### A look at Fermi velocity, Young's modulus and elastic constant C12 in crystals of space group P4/mmm

For 11 crystals of space group P4/mmm, we calculated the Fermi velocity, Young's modulus and elastic constant C12. The calculations used PBEsol and were carried out in GPAW 26.7.0.

```
crystal  mean Fermi velocity (×10⁵ m/s)  Young's modulus (GPa)  C12 (GPa)
LiSb                               13.3                  41.97          6
Al2Pt                               8.1                 125.00         38
SrCuO2                              6.7                 176.42        131
NbRhIr2                             6.1                 501.63        211
Al3Co                               5.7                  93.31         71
TaPd                                5.2                 232.08        107
ZnRu2Si                             3.9                 285.35        184
CdCuO2                              3.6                 105.35        132
HfTiGe2                             3.5                 106.79        149
TaVRu2                              3.5                 227.83        161
Cu2PtW                              2.8                 100.03        242
```

The Fermi velocity spans a range from 2.8 ×10⁵ m/s for Cu2PtW to 13.3 ×10⁵ m/s for LiSb. Crystals with a higher Fermi velocity tend to have a lower elastic constant C12. NbRhIr2 and CdCuO2 go against this tendency. NbRhIr2 has the higher Fermi velocity, 6.1 ×10⁵ m/s against 3.6 ×10⁵ m/s. Yet its elastic constant C12 is higher, 211 GPa against 132 GPa.